The formation energy and density of crystals of space group P3m1

The following table lists 16 crystals of space group P3m1 together with their formation energy and density, values that were obtained from PET-MAD-S 1.6+D3(BJ) calculations carried out in UPET.

```
crystal     formation energy (eV/atom)  density (g/cm³)
Si3PbC4                          0.311            5.838
Ga2PN                           −0.359            4.990
Ga3As2P                         −0.447            4.999
NaBiTe2                         −0.456            5.047
Ag4I3Cl                         −0.465            5.850
GaTlS2                          −0.515            5.797
BiTeI                           −0.553            6.765
Al5GaAs6                        −0.562            4.007
GaIn3Se4                        −0.657            5.381
NaBiSe2                         −0.675            4.955
TiSn3SeS7                       −0.804            4.354
TiSnSe4                         −0.839            5.503
AlGa7N8                         −0.845            5.838
Zn2Be2SeS3                      −1.045            3.856
ScAuSeS                         −1.078            6.154
MgZnSe2                         −1.141            4.263
```

The formation energy offers little guidance as to the density here, since the two show no clear connection across the table. BiTeI and Al5GaAs6 share almost the same formation energy (−0.553 eV/atom as against −0.562 eV/atom), and yet the density of BiTeI, 6.765 g/cm³, stands clearly apart from the 4.007 g/cm³ of Al5GaAs6. Within this set, BiTeI has the highest density, at 6.765 g/cm³, whereas Zn2Be2SeS3 has the lowest density, at 3.856 g/cm³.